The values of formation energy, volume per atom and maximum zone-centre phonon frequency without LO shift in the table come from PET-OMat-S calculations in UPET 0.3.1 on 9 crystals of four elements.

```
crystal,structure,formation energy (eV/atom),volume per atom (Å³),"max. phonon at Γ, no LO shift (cm⁻¹)"
RbTlSn2I6,P4/mmm,-0.8097,48.8,111.5
Y2MnFePb2,P-4m2,-0.1496,23.6,192.3
Ni4Sn2BiSb,I4/mmm,0.1029,18.6,203.0
AlGa4In3Sb8,Pm,-0.1188,32.4,289.5
Ba2BiSbS6,Fm-3m,-0.8602,27.7,340.1
Ce4MnFe3Si4,P-4m2,-0.5891,18.2,381.1
Li2CdCo6Si3,Cmmm,-0.2383,11.7,427.6
Nb3Ru3CN5,P4mm,-0.1570,10.5,666.6
ScFe5Sn2C2,I4/mmm,0.0042,12.5,672.6
```

A larger volume per atom tends to go with a lower maximum zone-centre phonon frequency without LO shift in this set. One exception involves AlGa4In3Sb8 and Y2MnFePb2. The volume per atom of AlGa4In3Sb8 is larger (32.4 Å³ against 23.6 Å³), but its maximum zone-centre phonon frequency without LO shift is higher (289.5 cm⁻¹ against 192.3 cm⁻¹). ScFe5Sn2C2 shows the highest maximum zone-centre phonon frequency without LO shift in the table (672.6 cm⁻¹), while RbTlSn2I6 shows the lowest (111.5 cm⁻¹).